Table: band gap and effective hole mass for single layers

The table below lists the band gap and effective hole mass of 9 single layers, all calculated with PBE+D4 in CP2K.

| crystal | band gap (eV) | hole mass (mₑ) |
|---|---|---|
| InBi2SbS6 | 1.04 | 1.02 |
| Ga2TeSe | 1.24 | 0.19 |
| Al4TeSe2S | 1.55 | 0.24 |
| In4TeSe2S | 1.28 | 0.25 |
| Bi2TeSe2 | 0.88 | 0.39 |
| Ga4TeSe2S | 1.40 | 0.21 |
| Bi2S3 | 1.46 | 1.42 |
| In2S3 | 1.74 | 0.53 |
| InBi2SbSe6 | 0.76 | 0.84 |

The largest effective hole mass in the table belongs to Bi2S3 (1.42 mₑ), the smallest effective hole mass to Ga2TeSe (0.19 mₑ). We see no clear connection between the band gap and the effective hole mass here. Crystals that contain tellurium (5 of them) have a mean effective hole mass of 0.26 mₑ, compared with 0.95 mₑ for the others.